The distance to the site's neighbours, change in volume per atom and maximum gap near the Fermi level of ruthenium-doped crystals

The values in the table come from HSE06 calculations in the unnamed plane-wave code and give the distance to the site's neighbours, change in volume per atom and maximum gap near the Fermi level of 8 ruthenium-doped crystals.

\begin{tabular}{lrrrrr}
\hline
crystal & crystal structure & defect & mean distance to neighbours (Å) & change in volume (\%) & max. gap near the Fermi level (eV) \\
\hline
GeTe & R3m & Ru-doped, cell of 32 atoms & 2.76 & -2.6 & 0.584 \\
BaSi2 & Pnma & Ru-doped, cell of 24 atoms & 2.44 & -0.2 & 0.330 \\
CuInS2 & I-42d & Ru-doped, cell of 40 atoms & 2.42 & 0.7 & 0.952 \\
ZrO2 & P2\_1/c & Ru-doped, cell of 24 atoms & 2.14 & -1.0 & 2.143 \\
Al2O3 & R-3c & Ru-doped, cell of 70 atoms & 2.02 & 1.1 & 2.623 \\
InN & wurtzite & Ru-doped, cell of 48 atoms & 1.96 & -0.4 & 0.771 \\
LiNbO3 & R-3 & Ru-doped, cell of 40 atoms & 1.95 & -0.8 & 3.134 \\
Ta2O5 & Cmmm & Ru-doped, cell of 28 atoms & 1.93 & -1.1 & 2.062 \\
\hline
\end{tabular}

We find no clear connection between the maximum gap near the Fermi level and the change in volume per atom of these crystals. The change in volume per atom is largest for Ru-doped Al2O3, at 1.1 %, and smallest for Ru-doped GeTe, at -2.6 %.